Young's modulus and transverse speed of sound of crystals of space group Cmmm

The numbers in this table are calculated, not measured: Young's modulus and transverse speed of sound for 11 crystals of space group Cmmm, from PBE runs in VASP 6.6.1. Mean atomic mass comes straight from the formula, not from the calculations.

\begin{tabular}{lrrr}
\hline
crystal & mean atomic mass (u) & Young's modulus (GPa) & transverse speed of sound (km/s) \\
\hline
TiSiO4 & 23.32 & 359.92 & 5.910 \\
ZrSiO4 & 30.55 & 309.00 & 5.015 \\
HfSiO4 & 45.10 & 334.20 & 4.266 \\
W2MoO9 & 50.64 & 269.91 & 4.462 \\
Al4RuMo & 50.82 & 112.10 & 2.670 \\
RbKSr2Cl6 & 51.25 & 23.72 & 1.921 \\
ZnCdO2 & 52.45 & 64.99 & 2.021 \\
ScTaN2O & 53.98 & 104.07 & 2.637 \\
Ni3Pd & 70.62 & 214.41 & 2.916 \\
ZrHf3N4 & 85.34 & 385.97 & 3.573 \\
HfW & 181.17 & 162.78 & 1.919 \\
\hline
\end{tabular}

Of all crystals in the table, TiSiO4 has the highest transverse speed of sound (5.910 km/s) and HfW the lowest transverse speed of sound (1.919 km/s). Roughly speaking, transverse speed of sound follows Young's modulus: a higher Young's modulus mostly goes with a higher transverse speed of sound. ZrHf3N4 and ZrSiO4 don't fit this. The Young's modulus of ZrHf3N4 is higher (385.97 GPa vs. 309.00 GPa), but its transverse speed of sound of 3.573 km/s is lower than the 5.015 km/s of ZrSiO4.